For 7 crystals that contain antimony, the table gives the elastic constant C11, elastic constant C44 and minimum optical phonon frequency. These are calculated values, obtained with MACE-MPA-0 in MACE 0.3.16. The mean atomic mass is not a result of the calculations. It follows directly from the formula of each crystal.

| crystal | structure | mean atomic mass (u) | C11 (GPa) | C44 (GPa) | min. optical phonon at Γ (cm⁻¹) |
|---|---|---|---|---|---|
| KSrNbSbO6 | F-43m | 44 | 226 | 46.11 | −124.0 |
| Al5SbAs4 | R3m | 56 | 123 | 28.05 | 44.8 |
| Al3SbAs2 | I-4m2 | 59 | 112 | 41.82 | 76.8 |
| Al4Sb2AsP | R3m | 57 | 107 | 25.89 | 47.9 |
| In6Sb2P3N | P3m1 | 87 | 76 | 13.68 | 20.1 |
| In8Sb3As3P2 | P3m1 | 98 | 74 | 17.92 | 19.3 |
| Y2Mg3Sb4 | P-43m | 82 | 66 | 1.79 | 31.8 |

If we compare two crystals, the one with the higher elastic constant C44 will in most cases also have the higher elastic constant C11. Al3SbAs2 and Al5SbAs4 go against this. Although Al3SbAs2 has the higher elastic constant C44 of the two (41.82 GPa and 28.05 GPa), its elastic constant C11 of 112 GPa is lower than the 123 GPa of Al5SbAs4. The elastic constant C44 ranges from 1.79 GPa for Y2Mg3Sb4 up to 46.11 GPa for KSrNbSbO6. In the table of phonon frequencies, a negative value stands for an imaginary frequency. When one appears, the structure is not stable in this form.